The following table gives calculated values for the defect formation energy, gap between filled and empty levels and maximum shift of a host atom of 11 point defects in crystals that contain titanium. All values come from PBE+D3(BJ) calculations performed in VASP 6.6.1.

| crystal | crystal structure | defect | defect formation energy (eV) | gap between filled and empty levels (eV) | max. shift of a host atom (Å) |
|---|---|---|---|---|---|
| Ti2BrN2Cl | R3m | Ti vacancy (site 2 of 2), cell of 23 atoms | 10.4 | 0.00 | 0.190 |
| Hf2TiS6 | P-3m1 | Hf-on-Ti antisite, cell of 36 atoms | −1.0 | 0.28 | 0.076 |
| HfTiS4 | P-3m1 | Ti-on-Hf antisite, cell of 24 atoms | 0.8 | 0.08 | 0.075 |
| TiSnSe4 | P3m1 | Se-on-Ti antisite, cell of 24 atoms | 3.6 | 0.34 | 0.124 |
| TiPBr | P3m1 | Ti vacancy, cell of 26 atoms | 3.7 | 0.23 | 1.197 |
| Ti2Sn2SeS7 | P3m1 | Ti-on-Sn antisite (site 1 of 2), cell of 36 atoms | −2.1 | 0.00 | 0.164 |
| TiSn2Se5S | P3m1 | S vacancy, cell of 35 atoms | 1.6 | 0.16 | 0.689 |
| TiSnSeS3 | P3m1 | Sn-on-Se antisite, cell of 24 atoms | 1.6 | 0.00 | 0.166 |
| TiSnSe3S | P3m1 | Se-on-S antisite, cell of 24 atoms | 0.4 | 0.03 | 0.059 |
| Hf2TiSe3S3 | P3m1 | S-on-Se antisite (site 2 of 3), cell of 36 atoms | −0.6 | 0.08 | 0.035 |
| TiSnSe2S2 | P3m1 | S-on-Se antisite (next to 3 Ti), cell of 24 atoms | −0.3 | 0.07 | 0.037 |

No clear relation between the defect formation energy and the gap between filled and empty levels appears in this table. The defects are neutral, and their energies refer to atoms exchanged with the pure elements.